We calculated the volume per atom and density of 12 crystals of space group P4/mmm with PBE, using ABINIT 10.8.3, and list them in the table. Unlike the other columns, the mean atomic mass is not calculated but taken from the chemical formula.

```
crystal  mean atomic mass (u)  volume per atom (Å³)  density (g/cm³)
FePt                    125.5                  14.1            14.73
NbIr                    142.6                  16.1            14.72
CuAu                    130.3                  15.0            14.45
OsTe                    158.9                  18.6            14.16
NbRh                     97.9                  15.8            10.26
TiRh                     75.4                  15.0             8.34
CoP                      45.0                  11.1             6.72
TaS2                     81.7                  22.7             5.97
TiSe2                    68.6                  22.2             5.14
ScB                      27.9                  13.0             3.56
TiO                      31.9                  16.7             3.18
LiO                      11.5                   7.5             2.56
```

The density and the mean atomic mass largely go together: a higher density usually comes with a higher mean atomic mass. Not every pair fits, however. Compared with OsTe, FePt has the higher density, 14.73 g/cm³ against 14.16 g/cm³, and still its mean atomic mass of 125.5 u is lower than the 158.9 u of OsTe. Density is the mean atomic mass divided by the volume per atom, so a crystal with heavier atoms can still be less dense if each atom takes up enough room. This is the case for OsTe, with 18.6 Å³ per atom against 14.1 Å³ for FePt. At 14.73 g/cm³, the density of FePt is the highest in the table. At the other end stands LiO, whose density of 2.56 g/cm³ is the lowest.